The formation energy, mean nearest-neighbour distance and density of states near the Fermi level of 13 crystals of space group Cmmm are listed below. They were computed with VASP 6.6.1, using optB88-vdW. The mean atomic mass follows directly from the formula. No calculation is needed for it.

| crystal | formation energy (eV/atom) | mean nearest-neighbour distance (Å) | mean atomic mass (u) | DOS within 0.2 eV of the Fermi level (states/eV per atom) |
|---|---|---|---|---|
| BaCd2S3 | -1.046 | 2.67 | 76.4 | 0.09 |
| SrCd2S3 | -1.006 | 2.65 | 68.1 | 0.14 |
| ZrSi | -0.524 | 2.73 | 59.7 | 0.45 |
| HfSi | -0.404 | 2.71 | 103.3 | 0.46 |
| NbSi | -0.238 | 2.61 | 60.5 | 0.55 |
| In3Ni2Au | -0.170 | 2.69 | 109.8 | 0.52 |
| TaSi | -0.134 | 2.60 | 104.5 | 0.43 |
| In3Ni2Cu | -0.130 | 2.64 | 87.6 | 0.47 |
| TiMo | -0.108 | 2.65 | 71.9 | 1.16 |
| In3CoNi2 | -0.099 | 2.61 | 86.8 | 0.61 |
| In3Ni2Ag | -0.092 | 2.68 | 95.0 | 0.51 |
| VW3 | -0.059 | 2.67 | 150.6 | 0.50 |
| FeCo | 0.009 | 2.44 | 57.4 | 0.93 |

The density of states near the Fermi level is highest for TiMo, with 1.16 states/eV per atom. It is lowest for BaCd2S3, with 0.09 states/eV per atom. The formation energy and the density of states near the Fermi level tend to rise together. Where the formation energy is higher, the density of states near the Fermi level is mostly higher too.

In3Ni2Cu does not fit the pattern when set beside NbSi. Its formation energy is higher (-0.130 eV/atom against -0.238 eV/atom). Its density of states near the Fermi level is lower (0.47 states/eV per atom against 0.55 states/eV per atom). Along In3Ni2Cu 0.47 states/eV per atom, In3Ni2Ag 0.51 states/eV per atom, In3Ni2Au 0.52 states/eV per atom, one element is replaced by the next one down its group. Each step raises the density of states near the Fermi level.